Computed density, maximum zone-centre phonon frequency without LO shift and minimum optical phonon frequency across crystals of three elements

What follows is a table of density, maximum zone-centre phonon frequency without LO shift and minimum optical phonon frequency for 9 crystals of three elements, computed with MACE-MPA-0+D3(BJ) in MACE. Mean atomic mass in the table comes from the formula, not from the calculations.

```
crystal,mean atomic mass (u),density (g/cm³),"max. phonon at Γ, no LO shift (cm⁻¹)",min. optical phonon at Γ (cm⁻¹)
ZrTiS4 (P-3m1),45,3.58,343.70,27
ZrHf2S6 (C2/m),71,5.44,332.84,49
LiAgCl2 (R-3m),46,4.15,290.60,73
Na3InF6 (Fm-3m),30,3.18,534.32,-133
HfCdCl6 (R3),63,3.87,312.05,42
LiAgO (I4/mmm),44,5.48,687.58,71
HfBrN (R-3m),91,8.07,595.08,75
GaBN2 (Pmm2),27,3.73,1197.24,-57
CdPbO2 (P4mm),88,8.17,453.10,86
```

Of all entries, CdPbO2 shows the highest minimum optical phonon frequency, 86 cm⁻¹, and Na3InF6 the lowest, −133 cm⁻¹. Mostly, the crystals with a higher density also show a higher minimum optical phonon frequency. ZrHf2S6 goes against this: its density is higher than that of LiAgCl2 (5.44 g/cm³ against 4.15 g/cm³), yet its minimum optical phonon frequency is lower, 49 cm⁻¹ against 73 cm⁻¹.

If you see a negative value among the phonon frequencies, it stands for an imaginary frequency. So the structure in this form is not stable.